**Crystals of space group Cmcm compared by net spin moments per atom**

The values in the following table, the net spin moments per atom of 8 crystals of space group Cmcm, were obtained from PBEsol calculations in CP2K. The calculations use crystal structures that had already been relaxed with another method, r2SCAN. The mean atomic mass listed here follows from the formula and is not an outcome of the calculations.

| crystal | mean atomic mass (u) | net moment per atom (μB) |
|---|---|---|
| VHO2 | 21 | 0.5 |
| CrPO4 | 24 | 0.5 |
| SrNiO2 | 45 | 0.5 |
| SrCuO2 | 46 | 0.2 |
| CaRhO3 | 38 | 0.0 |
| VSe | 65 | 0.0 |
| MnHO2 | 22 | 1.0 |
| FeB | 33 | 0.8 |

Crystals with a higher mean atomic mass tend to have a smaller net spin moment per atom. Not every pair fits, however. Compared with VHO2, FeB has the higher mean atomic mass, 33 u against 21 u, and still its net spin moment per atom of 0.8 μB is larger than the 0.5 μB of VHO2.